### Ionisation energy and minimum direct gap for a set of films with (010) faces

Here are 21 films with (010) faces with their ionisation energy and minimum direct gap, all calculated with r2SCAN in the unnamed code. Before these calculations, PBEsol serves to relax the crystal structures.

| crystal | crystal structure | film | ionisation energy (eV) | minimum direct gap (eV) |
|---|---|---|---|---|
| SiO2(010) | Pna2_1 | 14.1 Å | 8.353 | 4.44 |
| Na2Ag3Cl5(010) | C2/m | 7.9 Å | 5.511 | 2.57 |
| Ga3AlN4(010) | Cm | 6.3 Å | 6.110 | 2.49 |
| GeSnSb2Te5(010) | Cm | 6.1 Å | 4.388 | 0.62 |
| HfTiSe4(010) | Pc | 19.4 Å | 5.957 | 0.68 |
| Zn5TeSe2S2(010) | Imm2 | 8.0 Å | 5.434 | 2.02 |
| Bi2Se3(010) | Pnma | 8.2 Å | 5.707 | 1.59 |
| HfTiO4(010) | Pc | 4.9 Å | 8.086 | 3.88 |
| Sc2GaInN4(010) | P2_1/m | 6.3 Å | 4.292 | 1.04 |
| Ga3InSbAs3(010) | Cm | 10.4 Å | 5.041 | 1.01 |
| Na2PbO2(010) | P2_12_12_1 | 6.8 Å | 3.827 | 1.76 |
| GeSn4Te2S3(010) | R3m | 6.2 Å | 4.631 | 0.58 |
| In2Ag3BiO6(010) | C2/m | 10.2 Å | 5.181 | 1.99 |
| SrTaNO2(010) | Pmc2_1 | 23.0 Å | 5.699 | 1.79 |
| Mg5Se2S3(010) | Cm | 4.1 Å | 6.883 | 3.93 |
| SnO2(010) | Pbca | 4.8 Å | 8.616 | 2.94 |
| Al3SbAsP(010) | Cm | 4.1 Å | 5.799 | 2.26 |
| AlBP2(010) | Cm | 6.6 Å | 5.397 | 1.09 |
| Si5Ge3C2(010) | Cm | 7.1 Å | 5.054 | 0.37 |
| Si3GeC(010) | Cm | 3.5 Å | 5.314 | 1.53 |
| Cs3Rb3IBr2Cl3(010) | Cmm2 | 8.7 Å | 5.355 | 4.72 |

Si5Ge3C2(010) has the smallest minimum direct gap, 0.37 eV, and Cs3Rb3IBr2Cl3(010) the largest, 4.72 eV. The minimum direct gap and the ionisation energy mostly go together. A larger minimum direct gap usually comes with a higher ionisation energy. Against this tendency, In2Ag3BiO6(010) has a larger minimum direct gap than HfTiSe4(010) (1.99 eV against 0.68 eV) and yet a lower ionisation energy (5.181 eV against 5.957 eV). Cs3Rb3IBr2Cl3(010) and Ga3AlN4(010) break the trend too: Cs3Rb3IBr2Cl3(010) has the larger minimum direct gap (4.72 eV against 2.49 eV), yet its ionisation energy of 5.355 eV is lower than the 6.110 eV of Ga3AlN4(010). The mean minimum direct gap is 0.78 eV among the crystals that contain germanium (there are 4) and 2.36 eV among the others.